Computed density and lattice parameter a for a set of crystals with the wurtzite structure that contain sulfur

What follows is a table of density and lattice parameter a for 6 crystals with the wurtzite structure that contain sulfur, computed with GPAW 26.7.0 at the PBEsol level. The mean atomic mass is included for reference and comes from the formula, not from the calculations.

| crystal | density (g/cm³) | a (Å) | mean atomic mass (u) |
|---|---|---|---|
| HgS | 7.537 | 4.17 | 116.3 |
| InS | 4.572 | 3.89 | 73.4 |
| CdS | 4.873 | 4.12 | 72.2 |
| ZnS | 4.212 | 3.78 | 48.7 |
| CuS | 4.679 | 3.55 | 47.8 |
| BeS | 2.387 | 3.42 | 20.5 |

A higher mean atomic mass mostly goes together with a larger lattice parameter a in this set, with some exceptions. One departure from this trend is InS: its mean atomic mass of 73.4 u is higher than that of CdS (72.2 u), yet its lattice parameter a, 3.89 Å, is smaller than the 4.12 Å of CdS. In the series ZnS 3.78 Å, CdS 4.12 Å, HgS 4.17 Å, where only one element changes as it moves down its group, the lattice parameter a rises at every step. Among the crystals listed, the largest lattice parameter a belongs to HgS (4.17 Å) and the smallest lattice parameter a to BeS (3.42 Å).